**Computed formation energy, band gap on the k-point mesh and maximum atomic spin moment of crystals of space group Cmcm that contain fluorine**

We consider 9 crystals of space group Cmcm that contain fluorine. Their formation energy, band gap on the k-point mesh and maximum atomic spin moment were computed in VASP 6.6.1 at the PBE+U level and are listed below. A gap below 0.1 eV counts as zero.

\begin{tabular}{lrrr}
\hline
crystal & formation energy (eV/atom) & gap on the k-point mesh (eV) & max. spin moment of an atom (μB) \\
\hline
HfMnInF7 & -3.394 & 4.2 & 4.7 \\
NaFeF3 & -2.748 & 3.4 & 3.8 \\
FeMoO3F2 & -2.259 & 2.3 & 3.8 \\
VCoO3F2 & -2.107 & 1.2 & 3.2 \\
CoAuSnF7 & -2.116 & 0.9 & 2.8 \\
LiV2AgF8 & -2.740 & 1.8 & 1.9 \\
Rb2VF5 & -3.122 & 2.5 & 1.9 \\
NiSnSbF7 & -2.138 & 0.0 & 1.8 \\
K3VF8 & -2.934 & 0.3 & 0.0 \\
\hline
\end{tabular}

On the whole, the band gap on the k-point mesh is larger where the maximum atomic spin moment is larger. This is a tendency, not a law. Not every pair follows this. VCoO3F2 has a maximum atomic spin moment of 3.2 μB, and Rb2VF5 one of 1.9 μB. The band gap on the k-point mesh of VCoO3F2 is smaller, however, at 1.2 eV compared with 2.5 eV. Among these crystals, the maximum atomic spin moment of HfMnInF7 is largest, namely 4.7 μB. That of K3VF8 is smallest, namely 0.0 μB. Consider the 4 crystals that contain vanadium. Their mean maximum atomic spin moment is 1.8 μB. The remaining crystals average 3.4 μB.